Table of films with (100) faces with band gap, electron affinity and ionisation energy

For 8 films with (100) faces I ran WC calculations in SIESTA. The table gives the resulting band gap, electron affinity and ionisation energy. I relaxed all crystal structures with PBEsol before these calculations.

```
crystal        crystal structure    film  band gap (eV)  electron affinity (eV)  ionisation energy (eV)
BaCa2As2(100)             Cmc2_1   6.9 Å            0.3                   2.674                   2.973
Ga3Sb2As(100)               Imm2   4.2 Å            1.2                   3.683                   4.880
AgAuS(100)                  Cmcm   6.7 Å            1.1                   4.105                   5.173
BiSbSe3(100)                Pnma  17.4 Å            1.0                   4.298                   5.270
Cd3Te2Se(100)               Imm2   6.8 Å            1.7                   3.695                   5.391
HfTiO4(100)                 C2/m   5.0 Å            2.3                   3.380                   5.683
Mg3Br4F2(100)             I4/mmm   3.9 Å            2.8                   3.853                   6.628
Al2O3(100)                  C2/m   5.7 Å            4.2                   2.950                   7.144
```

Crystals with a larger band gap mostly have a higher ionisation energy too. Compare Ga3Sb2As(100) and BiSbSe3(100). The band gap of Ga3Sb2As(100) is larger (1.2 eV against 1.0 eV), but its ionisation energy, 4.880 eV, is lower than that of BiSbSe3(100), 5.270 eV. The ionisation energy is highest for Al2O3(100), with 7.144 eV, and lowest for BaCa2As2(100), with 2.973 eV.